The table lists maximum gap near the Fermi level, defect formation energy, outward shift of the neighbours and maximum shift of a host atom for 9 point defects in crystals that contain tin. All values are calculated with PBEsol in GPAW.

| crystal | crystal structure | defect | max. gap near the Fermi level (eV) | defect formation energy (eV) | mean outward shift of neighbours (Å) | max. shift of a host atom (Å) |
|---|---|---|---|---|---|---|
| Sn3Se4S2 | – | Sn vacancy (next to 1 S and 5 Se), sheet, cell of 26 atoms | 0.568 | 2.5 | −0.42 | 2.3 |
| Si5Sn | I-4m2 | Si-on-Sn antisite, cell of 30 atoms | 0.329 | 0.1 | −0.17 | 0.2 |
| SiGeSn2C4 | P-4m2 | Si-on-Ge antisite, cell of 32 atoms | 1.158 | −1.1 | −0.08 | 0.1 |
| GeSnO4 | Cmmm | Ge-on-Sn antisite, cell of 24 atoms | 0.685 | 0.1 | −0.10 | 0.1 |
| ZrSnS4 | Pc | S-on-Sn antisite, cell of 24 atoms | 0.481 | 2.2 | −0.01 | 0.3 |
| SiSn3C4 | P-43m | Si-on-Sn antisite, cell of 32 atoms | 1.503 | −1.5 | −0.21 | 0.2 |
| Si3GeSn2N8 | Pm | Si vacancy (site 3 of 3), cell of 27 atoms | 0.820 | 9.7 | 0.43 | 1.0 |
| Si3Ge2Sn | P3m1 | Ge-on-Sn antisite, cell of 24 atoms | 0.237 | −0.3 | −0.12 | 0.1 |
| Hf2SnS6 | – | S vacancy (next to 1 Hf and 2 Sn), sheet, cell of 26 atoms | 0.543 | 1.6 | 0.09 | 0.5 |

- On the whole, the higher the defect formation energy, the larger the maximum shift of a host atom.
- An exception is the Ge-on-Sn antisite in GeSnO4: its defect formation energy is higher than that of the Si-on-Sn antisite in SiSn3C4 (0.1 eV against −1.5 eV), yet its maximum shift of a host atom is smaller (0.1 Å against 0.2 Å).
- For the 3 crystals that contain sulfur, the mean maximum shift of a host atom is 1.0 Å, compared with 0.3 Å for the rest.

Each defect is neutral, and its energy counts atoms as exchanged with the pure elements.